### Table of outward shift of the neighbours, defect formation energy and maximum shift of a host atom for point defects in crystals that contain osmium

This section reports the outward shift of the neighbours, defect formation energy and maximum shift of a host atom of 7 point defects in crystals that contain osmium. The values were calculated with VASP, using r2SCAN.

\begin{tabular}{lrrrrr}
\hline
crystal & crystal structure & defect & mean outward shift of neighbours (Å) & defect formation energy (eV) & max. shift of a host atom (Å) \\
\hline
Cd3Os4Si3 & C2/m & Cd vacancy (next to 4 Cd and 8 Os), cell of 29 atoms & -0.165 & 0.110 & 1.11 \\
TiOsP & P-62m & Os vacancy, cell of 26 atoms & -0.025 & 0.631 & 0.22 \\
OsB2 & Pmmn & B vacancy, cell of 23 atoms & -0.071 & 0.946 & 0.09 \\
LaOs4As12 & Im-3 & As vacancy, cell of 33 atoms & 0.137 & 3.064 & 0.23 \\
OsSe2 & Pa-3 & Os-on-Se antisite, cell of 24 atoms & -0.072 & 3.249 & 0.09 \\
OsMo3 & Pm-3n & Os vacancy, cell of 31 atoms & -0.050 & 3.371 & 0.05 \\
OsO2 & rutile & O vacancy, cell of 23 atoms & -0.072 & 4.692 & 0.08 \\
\hline
\end{tabular}

In general, the defect formation energy is lower where the maximum shift of a host atom is larger. This does not hold for the As vacancy in LaOs4As12 compared with the Os vacancy in TiOsP. With a larger maximum shift of a host atom, 0.23 Å versus 0.22 Å, the As vacancy in LaOs4As12 nonetheless has a higher defect formation energy, 3.064 eV versus 0.631 eV. The smallest maximum shift of a host atom was calculated for the Os vacancy in OsMo3, 0.05 Å, whereas the Cd vacancy in Cd3Os4Si3 reaches the largest maximum shift of a host atom in the set, 1.11 Å. The defect energies are for neutral defects, with atoms exchanged with the pure elements.